**Values of net spin moments per atom for crystals that contain iron**

The table below lists the net spin moments per atom of 13 crystals that contain iron, calculated with BLYP in SIESTA. The calculations start from structures previously relaxed with PBE. The mean atomic mass is not a calculated result but follows directly from the chemical formula.

```
crystal     structure  mean atomic mass (u)  net moment per atom (μB)
CrFeN2           P3m1                 33.96                      0.43
Fe3P2O10         C2/m                 25.96                      0.78
CrFeCN          P-6m2                 33.46                      0.73
Fe3CoB4            Pm                 33.71                      0.44
Fe9PdPt2       P4/mmm                 83.27                      2.14
FeB              Pnma                 33.33                      0.61
MnFePd6        P4/mmm                 93.66                      1.08
NaFeO2           C2/m                 27.71                      0.00
FeNi3           Fm-3m                 57.98                      1.11
FeWO4            P2/c                 50.61                      0.67
FeCo3Ni3Pt       P4mm                 75.48                      1.26
CrFeC2          P-6m2                 32.97                      0.56
Fe2CoPd           R3m                 69.26                      1.87
```

Of the crystals listed, Fe9PdPt2 has the largest net spin moment per atom, at 2.14 μB, and NaFeO2 has the smallest, at 0.00 μB. In most cases, a crystal with a larger net spin moment per atom than another also has the higher mean atomic mass of the two. Against this tendency, the mean atomic mass of Fe3P2O10 is lower than that of CrFeN2, 25.96 u as opposed to 33.96 u, even though Fe3P2O10 has the larger net spin moment per atom of the two (0.78 μB as opposed to 0.43 μB).